## Table of elastic constant C12 and longitudinal speed of sound for elemental crystals

For 10 elemental crystals, we report the elastic constant C12 and longitudinal speed of sound as obtained from calculations with PET-MAD-S 1.6, run in UPET.

```json
[
  {"crystal": "Pt", "structure": "fcc", "C12 (GPa)": 201, "longitudinal speed of sound (km/s)": 3.5},
  {"crystal": "Re", "structure": "fcc", "C12 (GPa)": 185, "longitudinal speed of sound (km/s)": 5.1},
  {"crystal": "Fe", "structure": "fcc", "C12 (GPa)": 185, "longitudinal speed of sound (km/s)": 6.9},
  {"crystal": "Rh", "structure": "fcc", "C12 (GPa)": 163, "longitudinal speed of sound (km/s)": 5.9},
  {"crystal": "Cu", "structure": "fcc", "C12 (GPa)": 116, "longitudinal speed of sound (km/s)": 4.6},
  {"crystal": "Ti", "structure": "hcp", "C12 (GPa)": 98, "longitudinal speed of sound (km/s)": 5.5},
  {"crystal": "Ag", "structure": "P6_3/mmc", "C12 (GPa)": 68, "longitudinal speed of sound (km/s)": 3.5},
  {"crystal": "Pb", "structure": "hcp", "C12 (GPa)": 40, "longitudinal speed of sound (km/s)": 2.1},
  {"crystal": "Ge", "structure": "P4_32_12", "C12 (GPa)": 26, "longitudinal speed of sound (km/s)": 4.4},
  {"crystal": "Li", "structure": "hcp", "C12 (GPa)": 14, "longitudinal speed of sound (km/s)": 6.2}
]
```

The elastic constants C12 do not follow the longitudinal speeds of sound in any clear way across this set. Of all entries, Fe has the highest longitudinal speed of sound, at 6.9 km/s, while Pb has the lowest longitudinal speed of sound, at 2.1 km/s.